# Crystals of space group P-31m and their formation energy and mean nearest-neighbour distance

Here are 7 crystals of space group P-31m. The columns show formation energy and mean nearest-neighbour distance. These are calculated values. The method is PBEsol, and the program is VASP.

| crystal | formation energy (eV/atom) | mean nearest-neighbour distance (Å) |
|---|---|---|
| Zr4Al2CN | -0.9861 | 2.4414 |
| Al6Co2Ni | -0.2432 | 2.4377 |
| Nb2C | -0.5664 | 2.1703 |
| LiScPb2O6 | -1.6812 | 2.0856 |
| Ta2PbO6 | -2.5847 | 2.0532 |
| BaMo2O6 | -2.3028 | 2.0399 |
| Li2ZrF6 | -3.4447 | 2.0140 |

Among these crystals, Al6Co2Ni has the highest formation energy. Li2ZrF6 has the lowest one. The formation energy and the mean nearest-neighbour distance tend to rise together. A higher formation energy usually comes with a larger mean nearest-neighbour distance. Some crystals may not follow. Al6Co2Ni and Zr4Al2CN break this trend. Al6Co2Ni has the higher formation energy of the two, -0.2432 eV/atom against -0.9861 eV/atom. Yet its mean nearest-neighbour distance is smaller: 2.4377 Å against 2.4414 Å.